Listed here are 12 crystals of space group C2/m together with their band gaps, as calculated in VASP at the r2SCAN+rVV10 level. All structures used here had previously been relaxed with r2SCAN+D3(BJ). The mean atomic mass given for each crystal follows from its formula alone.

```
crystal      band gap (eV)  mean atomic mass (u)
ZrSnSe4              0.000                  87.6
ZnHgSe2              0.000                 106.0
NbSnS4               0.000                  56.6
ReMoS4               0.000                  68.4
Ti2Sn3Se10           0.000                  82.8
HfPtSe4              0.160                 114.9
Sb6Te7Se2            0.322                 118.8
As2Se3               0.750                  77.4
Hf2SnS6              1.022                  74.2
NbBr4                1.048                  82.5
Pt2SnS6              1.287                  77.9
Hg3Bi2S2Cl8          3.364                  91.2
```

The 6 crystals that contain selenium have a mean band gap of 0.205 eV. For the remainder the mean is 1.120 eV. Within this set, the band gap and the mean atomic mass vary largely independently of each other.